For 16 crystals of space group I4/mmm that contain sulfur, the mean nearest-neighbour distance and formation energy were calculated in SIESTA 5.4.2 with LDA, and the table collects the results.

| crystal | mean nearest-neighbour distance (Å) | formation energy (eV/atom) |
|---|---|---|
| W2S5O | 2.1508 | -0.60 |
| Zn2Sn3S5 | 2.5145 | -0.55 |
| Zn2Cd3S5 | 2.5669 | -0.64 |
| Zn2Cu3S5 | 2.4065 | -0.40 |
| SrCu2S2 | 2.4975 | -1.11 |
| TlCo2S2 | 2.3809 | -0.53 |
| Mn2TlS2 | 2.3949 | -0.55 |
| Ge3SeS2 | 2.6606 | -0.37 |
| Sn3TeS2 | 2.8580 | -0.48 |
| TlNi2S2 | 2.4091 | -0.48 |
| TlCu2S2 | 2.4952 | -0.34 |
| Hg3TeS2 | 2.6452 | -0.36 |
| Ge3TeS2 | 2.6570 | -0.29 |
| Ba3SO2 | 2.6917 | -2.63 |
| SnPb2S3 | 2.8859 | -0.66 |
| Pb3TeS2 | 2.9312 | -0.56 |

Across the table, the formation energy gave no clear indication of the mean nearest-neighbour distance. Of all entries, the formation energy was highest for Ge3TeS2 (-0.29 eV/atom) and lowest for Ba3SO2 (-2.63 eV/atom).